The following table collects calculated cohesive energy and band gap for 6 crystals of two elements. We obtain them with PBE0 in the unnamed plane-wave code.

<table>
<tr><th>crystal</th><th>structure</th><th>cohesive energy (eV/atom)</th><th>band gap (eV)</th></tr>
<tr><td>Li2S</td><td>antifluorite</td><td>3.45</td><td>5.03</td></tr>
<tr><td>SiF4</td><td>I-43m</td><td>4.85</td><td>11.07</td></tr>
<tr><td>SrF2</td><td>fluorite</td><td>5.13</td><td>9.76</td></tr>
<tr><td>Li2O</td><td>antifluorite</td><td>3.83</td><td>7.39</td></tr>
<tr><td>HgF2</td><td>fluorite</td><td>2.09</td><td>3.63</td></tr>
<tr><td>Na2Te</td><td>antifluorite</td><td>2.49</td><td>3.48</td></tr>
</table>

- Of all entries, SiF4 has the largest band gap, at 11.07 eV, and Na2Te the smallest band gap, at 3.48 eV.
- As a rule, the cohesive energy is higher where the band gap is larger.
- SiF4 runs against this tendency: its band gap is larger than that of SrF2 (11.07 eV against 9.76 eV), yet its cohesive energy is lower (4.85 eV/atom against 5.13 eV/atom).
- On average, the band gap is 8.15 eV for the 3 crystals that contain fluorine and 5.30 eV for the rest.